**Table of crystals that contain oxygen with maximum zone-centre phonon frequency without LO shift, volume per atom and minimum optical phonon frequency**

Each row of the table is one of 12 crystals that contain oxygen. The columns give the maximum zone-centre phonon frequency without LO shift, volume per atom and minimum optical phonon frequency. These are results of SevenNet-l3i5 calculations in SevenNet 0.13.0.

\begin{tabular}{lrrrr}
\hline
crystal & structure & max. phonon at Γ, no LO shift (cm⁻¹) & volume per atom (Å³) & min. optical phonon at Γ (cm⁻¹) \\
\hline
FePb2TeO6 & Fm-3m & 709.12 & 13.52 & -166.2 \\
LaYHf2O7 & Imma & 755.43 & 13.81 & -87.0 \\
Li2NbVO6 & P4/m & 824.17 & 10.89 & -424.4 \\
SrLi2Ta2O7 & I4/mmm & 762.59 & 12.27 & 68.1 \\
AlNiBi2O6 & P4/mmm & 657.20 & 10.99 & -192.8 \\
ScAlO3 & I4/mcm & 857.31 & 9.61 & -293.7 \\
GdInO3 & C2/m & 608.26 & 14.95 & 55.7 \\
Si3GeO8 & C2 & 1152.55 & 15.43 & 46.0 \\
SnC2O6 & C222 & 1112.64 & 12.57 & -182.5 \\
K2LiOs2O6 & R-3 & 535.79 & 14.12 & 76.4 \\
AlBi3O6 & R3 & 579.45 & 14.49 & 72.7 \\
Ca2NbRuO6 & P4/mmm & 766.37 & 12.79 & -83.0 \\
\hline
\end{tabular}

No crystal in the table has a volume per atom above that of Si3GeO8, which is 15.43 Å³. No crystal has one below that of ScAlO3, which is 9.61 Å³. The volume per atom and the minimum optical phonon frequency tend to rise together. There may be exceptions. The tendency does not hold for LaYHf2O7 and SrLi2Ta2O7. The volume per atom of LaYHf2O7 is 13.81 Å³, that of SrLi2Ta2O7 is 12.27 Å³. The minimum optical phonon frequency of LaYHf2O7 is -87.0 cm⁻¹, that of SrLi2Ta2O7 is 68.1 cm⁻¹, so it is lower for LaYHf2O7. Check the phonon table for negative frequencies. Each one stands for an imaginary frequency. Their presence means that this form of the structure is not stable.